## Sheets that contain niobium: density of states near the Fermi level and layer spacing

I ran r2SCAN+D3(BJ) calculations in VASP 6.6.1 for 14 sheets that contain niobium. The table gives the resulting density of states near the Fermi level and layer spacing for each of them.

| crystal | form | DOS within 0.2 eV of the Fermi level (states/eV per atom) | layer spacing (Å) |
|---|---|---|---|
| NbWSe4 | 2 layers | 0.47 | 6.4557 |
| NbSnSe4 | 2 layers | 0.43 | 6.0550 |
| NbMoSe4 | 2 layers | 0.55 | 6.3606 |
| NbBSe | 2 layers | 0.22 | 9.8876 |
| TaNbPdS6 | 2 layers | 0.12 | 5.8566 |
| Nb2CS2 | 3 layers | 0.31 | 8.5347 |
| NbS2 | 5 layers | 0.92 | 6.0736 |
| TiNbSe | 2 layers | 0.57 | 9.7702 |
| NbSe2 | 2 layers | 0.90 | 6.3203 |
| NbW3S8 | 2 layers | 0.29 | 6.0616 |
| NbMoS4 | 2 layers | 0.46 | 6.0193 |
| NbTeSe | parallel, Se over a hollow | 0.95 | 6.7050 |
| NbWTe2S2 | 2 layers | 0.58 | 6.4469 |
| NbWS4 | 2 layers | 0.41 | 6.1197 |

In this table, density of states near the Fermi level and layer spacing are not related in any clear way. Of all entries, NbTeSe has the highest density of states near the Fermi level, at 0.95 states/eV per atom, and TaNbPdS6 the lowest, at 0.12 states/eV per atom. I find TiNbSe and NbWTe2S2 nearly matched in density of states near the Fermi level (0.57 states/eV per atom, 0.58 states/eV per atom), while their layer spacing values (9.7702 Å, 6.4469 Å) are clearly different.